### Crystals of space group Immm: density and volume per atom

The entries in the table are the density and volume per atom of 12 crystals of space group Immm, computed with PET-OMAD-S in UPET. The column with the mean atomic mass is taken from the formula of each crystal rather than computed.

\begin{tabular}{lrrr}
\hline
crystal & density (g/cm³) & volume per atom (Å³) & mean atomic mass (u) \\
\hline
CsO & 4.92 & 25.105 & 74.45 \\
Ca2CdPd2 & 6.12 & 21.998 & 81.08 \\
Ge3SnO8 & 6.35 & 10.117 & 38.72 \\
ZrV4N5 & 6.58 & 9.208 & 36.50 \\
Cd3Se2S & 6.80 & 21.473 & 87.87 \\
Zr2Nb3CN4 & 7.87 & 11.163 & 52.92 \\
HfTi2CN2 & 8.46 & 10.278 & 52.37 \\
Zr2TaC3 & 9.20 & 12.019 & 66.57 \\
Zr2HfN3 & 9.58 & 11.641 & 67.16 \\
InBi2N3 & 10.50 & 15.153 & 95.80 \\
W3Mo & 17.22 & 15.613 & 161.87 \\
Pt2Ir & 21.94 & 14.693 & 194.13 \\
\hline
\end{tabular}

Of the crystals listed, CsO has the largest volume per atom, 25.105 Å³, and ZrV4N5 the smallest, 9.208 Å³. If the crystals are compared in pairs, the one with the higher mean atomic mass mostly has the larger volume per atom too. An exception is found in Pt2Ir and CsO, where the crystal with the higher mean atomic mass, Pt2Ir (194.13 u against 74.45 u), has the smaller volume per atom, 14.693 Å³ against 25.105 Å³.